Below are bulk modulus, mean nearest-neighbour distance and Poisson's ratio for 15 crystals that contain tellurium, as obtained from calculations with PET-OMat-S+D3(BJ) in UPET. The mean atomic mass follows directly from the composition and is not a calculation result.

| crystal | structure | bulk modulus (GPa) | mean nearest-neighbour distance (Å) | Poisson's ratio | mean atomic mass (u) |
|---|---|---|---|---|---|
| BiSb3Te6 | R-3m | 33.7 | 3.0408 | 0.299 | 134.0 |
| In4Bi2Te8Se | Cm | 35.6 | 2.9317 | 0.345 | 131.8 |
| W2TeSe3 | Pmc2_1 | 51.8 | 2.5668 | 0.237 | 122.0 |
| MgHgTe2 | R3m | 37.6 | 2.7934 | 0.363 | 120.0 |
| Sb3AsTe4Se2 | R3m | 34.6 | 2.9080 | 0.279 | 110.9 |
| Ga3InTe4 | P3m1 | 27.7 | 2.6337 | 0.253 | 104.3 |
| In2CuAsTe2 | I-4m2 | 49.6 | 2.6071 | 0.324 | 103.9 |
| MgZn2Cd2Te5 | R3m | 42.2 | 2.7085 | 0.347 | 101.8 |
| MoTeSe | Pnma | 54.0 | 2.5899 | 0.254 | 100.8 |
| AlGaCuAgTe4 | I-4 | 51.6 | 2.5979 | 0.347 | 97.3 |
| Cd8TeSe6S | F-43m | 48.9 | 2.6304 | 0.370 | 95.8 |
| As2Te2S | R-3m | 46.5 | 2.7484 | 0.275 | 87.4 |
| Mg2In2Te2Se3 | P-3m1 | 36.1 | 2.6536 | 0.284 | 85.6 |
| Zn2TeSe | R3m | 53.4 | 2.4995 | 0.315 | 84.3 |
| ScAsTeSe2 | R3m | 45.7 | 2.7155 | 0.237 | 81.1 |

MoTeSe has the highest bulk modulus, at 54.0 GPa. Ga3InTe4 has the lowest, at 27.7 GPa. A larger mean nearest-neighbour distance mostly goes with a lower bulk modulus in this table. Compared with Ga3InTe4, MgHgTe2 has a larger mean nearest-neighbour distance (2.7934 Å against 2.6337 Å) but a higher bulk modulus (37.6 GPa against 27.7 GPa), contrary to the tendency. A second exception is As2Te2S against Mg2In2Te2Se3: the mean nearest-neighbour distance of As2Te2S is larger (2.7484 Å against 2.6536 Å), yet its bulk modulus is higher (46.5 GPa against 36.1 GPa). With almost equal mean nearest-neighbour distance values, 2.6337 Å for Ga3InTe4 and 2.6304 Å for Cd8TeSe6S, the two differ clearly in bulk modulus: 27.7 GPa against 48.9 GPa. Of the crystals listed, 4 contain indium. Their mean bulk modulus is 37.2 GPa, against 45.5 GPa for the others.